**Maximum zone-centre phonon frequency without LO shift, isotopically pure lattice thermal conductivity at 300 K and minimum optical phonon frequency of crystals that contain oxygen**

Using UPET with PET-MAD-S 1.6+D3(BJ), maximum zone-centre phonon frequency without LO shift, isotopically pure lattice thermal conductivity at 300 K and minimum optical phonon frequency were calculated for 11 crystals that contain oxygen. The table gives the results.

```
crystal    structure  max. phonon at Γ, no LO shift (cm⁻¹)  lattice thermal conductivity at 300 K, single isotopes (W/(m K))  min. optical phonon at Γ (cm⁻¹)
PdO2       CdI2 type                                   558                                                             161.6                              502
NaCoO2          R-3m                                   583                                                              44.3                              210
Al2O3           R-3c                                   754                                                              35.0                              308
SiGeSn2O8       Cmmm                                   839                                                              28.9                              133
InCuO2      P6_3/mmc                                   723                                                              16.8                               34
SiSn2PbO8       Cmmm                                   796                                                              15.1                              103
CaAlPO        P6_3mc                                   812                                                              12.8                              102
AlInO3           R32                                   694                                                              10.2                              161
CaAlAsO       P6_3mc                                   808                                                               9.9                               84
CaAlSbO       P6_3mc                                   775                                                               4.8                               64
CaAlBiO       P6_3mc                                   753                                                               4.3                               46
```

At 161.6 W/(m K), the isotopically pure lattice thermal conductivity at 300 K of PdO2 is the highest in the set, while CaAlBiO sits at the bottom with 4.3 W/(m K). In general, isotopically pure lattice thermal conductivity at 300 K and minimum optical phonon frequency go up together here, with a few departures. Compare InCuO2 with AlInO3. The isotopically pure lattice thermal conductivity at 300 K of InCuO2 is 16.8 W/(m K), that of AlInO3 10.2 W/(m K), and yet the minimum optical phonon frequency of InCuO2 (34 cm⁻¹) is lower than that of AlInO3 (161 cm⁻¹). In CaAlPO 12.8 W/(m K), CaAlAsO 9.9 W/(m K), CaAlSbO 4.8 W/(m K), CaAlBiO 4.3 W/(m K), only one element changes, moving down its group, and each step lowers the isotopically pure lattice thermal conductivity at 300 K. Some of these crystals exist only on paper. Calculations like these cannot say which ones can be made.